# Crystals of four elements: calculated mean nearest-neighbour distance and density

For 6 crystals of four elements, the mean nearest-neighbour distance and density given below were computed with SevenNet at the SevenNet-0 level. The mean atomic mass listed in the table is derived from the composition rather than from the calculations.

```json
[
  {"crystal": "LuScSi2O7", "structure": "C2/c", "mean atomic mass (u)": 35, "mean nearest-neighbour distance (Å)": 1.734, "density (g/cm³)": 4.8},
  {"crystal": "Zr2Cr2SiC3", "structure": "P3m1", "mean atomic mass (u)": 44, "mean nearest-neighbour distance (Å)": 2.206, "density (g/cm³)": 6.0},
  {"crystal": "Ta3Al2Si2C3", "structure": "R3m", "mean atomic mass (u)": 69, "mean nearest-neighbour distance (Å)": 2.258, "density (g/cm³)": 8.7},
  {"crystal": "Ta2VRu3Si3", "structure": "Amm2", "mean atomic mass (u)": 89, "mean nearest-neighbour distance (Å)": 2.499, "density (g/cm³)": 10.1},
  {"crystal": "MgHfZnSe4", "structure": "C2/m", "mean atomic mass (u)": 83, "mean nearest-neighbour distance (Å)": 2.531, "density (g/cm³)": 5.7},
  {"crystal": "Cd3Hg2Te4Se", "structure": "I-4m2", "mean atomic mass (u)": 133, "mean nearest-neighbour distance (Å)": 2.826, "density (g/cm³)": 6.2}
]
```

The mean nearest-neighbour distance ranges from 1.734 Å for LuScSi2O7 to 2.826 Å for Cd3Hg2Te4Se. The mean nearest-neighbour distance generally follows the mean atomic mass, being larger in crystals whose mean atomic mass is higher. A counterexample is given by Ta2VRu3Si3 and MgHfZnSe4. With a mean atomic mass of 89 u, Ta2VRu3Si3 exceeds MgHfZnSe4 (83 u) in this respect, but its mean nearest-neighbour distance, 2.499 Å, is smaller than the 2.531 Å found for MgHfZnSe4.